We calculated the density of states near the Fermi level and defect formation energy of 15 point defects in crystals that contain tellurium. The calculations used PBEsol and were run in VASP.

```
crystal     crystal structure                                                      defect  DOS within 0.4 eV of the Fermi level (states/eV per atom)  defect formation energy (eV)
ScTaGe2Te2               P4mm                           Te interstitial, cell of 25 atoms                                                      0.401                          6.19
Nb5Te4                   I4/m                           Nb interstitial, cell of 28 atoms                                                      0.669                          4.06
MnTe                NiAs type                           Te interstitial, cell of 37 atoms                                                      0.579                          3.14
ReMoTe2S2                Imm2                                Mo vacancy, cell of 23 atoms                                                      0.439                          2.92
CaMn2Te3                P-3m1                                Ca vacancy, cell of 23 atoms                                                      0.493                          2.58
Mg4CdTe4Se               R-3m        Te vacancy (next to 3 Cd and 3 Mg), cell of 29 atoms                                                      0.141                          2.05
Y2Pt2SiTe                 R3m                         Pt-on-Te antisite, cell of 24 atoms                                                      0.335                          1.90
LiTa2AgTe6               C2/m  Te vacancy (next to 2 Ag, 3 Ta and 7 Te), cell of 29 atoms                                                      0.327                          1.66
PdTe                NiAs type                         Te-on-Pd antisite, cell of 32 atoms                                                      0.505                          1.27
AlCuTe2                 P-3m1                         Te-on-Cu antisite, cell of 36 atoms                                                      0.247                          1.24
La8Te                   P-62m                 La vacancy (12-fold site), cell of 26 atoms                                                      1.429                          1.22
TiZnTe4                  P2/m                  Te vacancy (4-fold site), cell of 23 atoms                                                      0.492                          1.09
PdTeSe                   P3m1                            H interstitial, cell of 28 atoms                                                      0.417                          0.70
GeSnSb4Te8                P-1           Sb-on-Te antisite (site 1 of 4), cell of 28 atoms                                                      0.429                         -0.18
Ti5Te4                   I4/m                            N interstitial, cell of 28 atoms                                                      0.724                         -3.48
```

The density of states near the Fermi level ranges from 0.141 states/eV per atom for the Te vacancy in Mg4CdTe4Se to 1.429 states/eV per atom for the La vacancy in La8Te. Across these crystals, the defect formation energy says little about the density of states near the Fermi level.